In this experiment 13 crystals of three elements were calculated with optB88-vdW in CP2K, and their density of states near the Fermi level, formation energy and volume per atom are set out below.

| crystal | structure | DOS within 0.2 eV of the Fermi level (states/eV per atom) | formation energy (eV/atom) | volume per atom (Å³) |
|---|---|---|---|---|
| AlRu2Mo | Heusler | 1.0 | -0.285 | 14.44 |
| TaNb2C3 | Amm2 | 0.8 | -0.279 | 11.73 |
| PtSeS | I2_12_12_1 | 0.7 | 0.051 | 20.96 |
| Sc2TeSe | R-3m | 0.6 | -1.466 | 23.07 |
| Au2PbSb2 | Cmcm | 0.5 | 0.237 | 33.07 |
| Zr2MoN3 | P-3m1 | 0.5 | -1.417 | 11.57 |
| ReMoS4 | Cm | 0.5 | -0.784 | 18.24 |
| NaPdSi2 | Cmcm | 0.4 | -0.147 | 18.65 |
| Y2TeSe | R-3m | 0.4 | -1.643 | 26.75 |
| NbSi3C4 | P3m1 | 0.4 | -0.056 | 11.47 |
| MoSnS4 | Cm | 0.3 | -0.481 | 21.47 |
| ZnSiS3 | R3m | 0.2 | -0.618 | 19.21 |
| ZnGeS2 | P4mm | 0.1 | -0.312 | 21.80 |

The highest formation energy belongs to Au2PbSb2 (0.237 eV/atom) and the lowest to Y2TeSe (-1.643 eV/atom). Whether the formation energy is high or low tells little about the density of states near the Fermi level of these crystals. For the 3 crystals that contain selenium, the mean formation energy comes to -1.019 eV/atom. The remaining crystals average -0.414 eV/atom.